### Computed formation energy, maximum atomic spin moment and volume per atom for crystals of four elements

The formation energy, maximum atomic spin moment and volume per atom of 8 crystals of four elements were computed at the PBE level with VASP. The table below gives the results.

```
crystal,structure,formation energy (eV/atom),max. spin moment of an atom (μB),volume per atom (Å³)
CoCu2SiO4,I-42m,-1.227,2.4,11.39
Sr2MgIrO6,Fm-3m,-2.071,0.9,12.59
ZnCdCu2O4,Pm,-0.758,0.2,13.11
VAl18Co4Ni3,Cm,-0.410,0.0,14.26
LaCrBC,P4_1,-0.023,2.1,15.51
Nb3CoAgMo3,R3,0.153,1.0,16.21
RbCaFe4As4,P4/mmm,-0.408,1.5,19.48
Rb7VAs3P,Pmn2_1,-0.351,0.0,36.52
```

Crystals with a larger volume per atom mostly had a higher formation energy as well. RbCaFe4As4 (volume per atom 19.48 Å³, formation energy −0.408 eV/atom) and LaCrBC (volume per atom 15.51 Å³, formation energy −0.023 eV/atom) did not fit: the crystal with the larger volume per atom had the lower formation energy. A further departure was recorded for Rb7VAs3P relative to Nb3CoAgMo3. Its volume per atom was larger (36.52 Å³ against 16.21 Å³), and its formation energy was nevertheless lower (−0.351 eV/atom against 0.153 eV/atom). Rb7VAs3P had the largest volume per atom, at 36.52 Å³, and CoCu2SiO4 the smallest, at 11.39 Å³.